Below are 13 crystals with the half-Heusler structure with their transverse speed of sound, Young's modulus and Poisson's ratio. The values come from SevenNet-0 calculations in SevenNet 0.13.0. The mean atomic mass is not a calculated result. It follows from the formula.

```
crystal  transverse speed of sound (km/s)  Young's modulus (GPa)  Poisson's ratio  mean atomic mass (u)
CaMgGe                                2.7                   55.6             0.27                 45.67
ZrCoP                                 2.6                  119.0             0.38                 60.38
TiNiSb                                2.5                  118.6             0.35                 76.11
ZrCoAs                                2.3                  103.5             0.38                 75.03
TiCoSb                                2.1                   90.9             0.37                 76.19
ZrNiSn                                2.0                   83.0             0.38                 89.54
MnNiAs                                2.0                   75.6             0.36                 62.85
LuNiSb                                1.9                   94.2             0.34                118.47
TiRhAs                                1.9                   74.3             0.42                 75.23
HfNiSn                                1.8                   88.5             0.38                118.63
AlInCu                                1.6                   43.1             0.40                 68.45
VFeSb                                 1.5                   47.4             0.43                 76.18
KInPd                                 1.4                   28.9             0.35                 86.78
```

At 119.0 GPa, the Young's modulus of ZrCoP is the highest in the table. That of KInPd, 28.9 GPa, is the lowest. There is a general tendency for the transverse speed of sound to increase with the Young's modulus. Compare LuNiSb with CaMgGe: the Young's modulus is 94.2 GPa and 55.6 GPa respectively, so LuNiSb has the higher Young's modulus, yet its transverse speed of sound is lower (1.9 km/s against 2.7 km/s). For the 3 crystals that contain cobalt, the mean Young's modulus is 104.5 GPa. The remaining crystals give 70.9 GPa.